**Calculated work function and density of states near the Fermi level of films with (10-10) faces**

Given: the work function and density of states near the Fermi level of 13 films with (10-10) faces, as calculated with PBE in SIESTA. A separate method, PBEsol, was used to relax the structures first.

| crystal | crystal structure | film | work function (eV) | DOS within 0.2 eV of the Fermi level (states/eV per atom) |
|---|---|---|---|---|
| ScHf5(10-10) | P-62m | 4.8 Å | 2.83 | 1.33 |
| FeCo(10-10) | R-3m | 3.6 Å | 4.18 | 1.14 |
| Hf2S(10-10) | P6_3/mmc | 11.6 Å | 3.43 | 0.70 |
| Ti2CO(10-10) | R-3m | 4.3 Å | 3.70 | 0.68 |
| InNi(10-10) | P6/mmm | 12.0 Å | 3.92 | 0.63 |
| Al2CdPt(10-10) | P-3m1 | 3.6 Å | 3.22 | 0.59 |
| TiReSi(10-10) | P-62m | 13.7 Å | 4.26 | 0.57 |
| NbCu(10-10) | NiAs type | 6.9 Å | 4.50 | 0.55 |
| Sc2CdCu3Si3(10-10) | – | 11 Å, Cd at the surface | 4.19 | 0.50 |
| Co2NiSi6(10-10) | P-3m1 | 9.8 Å | 4.80 | 0.38 |
| Cu(10-10) | hcp | 8.7 Å | 4.61 | 0.35 |
| Ta2NbC3(10-10) | P-3m1 | 8.2 Å | 3.94 | 0.34 |
| TaSiC2(10-10) | P6_3mc | 11.1 Å | 4.67 | 0.21 |

Of these, Co2NiSi6(10-10) has the largest work function (4.80 eV) and ScHf5(10-10) the smallest work function (2.83 eV). Where the density of states near the Fermi level is higher, the work function tends to be smaller. Compare FeCo(10-10) and Al2CdPt(10-10): FeCo(10-10) has the higher density of states near the Fermi level (1.14 states/eV per atom, 0.59 states/eV per atom), but the larger work function (4.18 eV, 3.22 eV).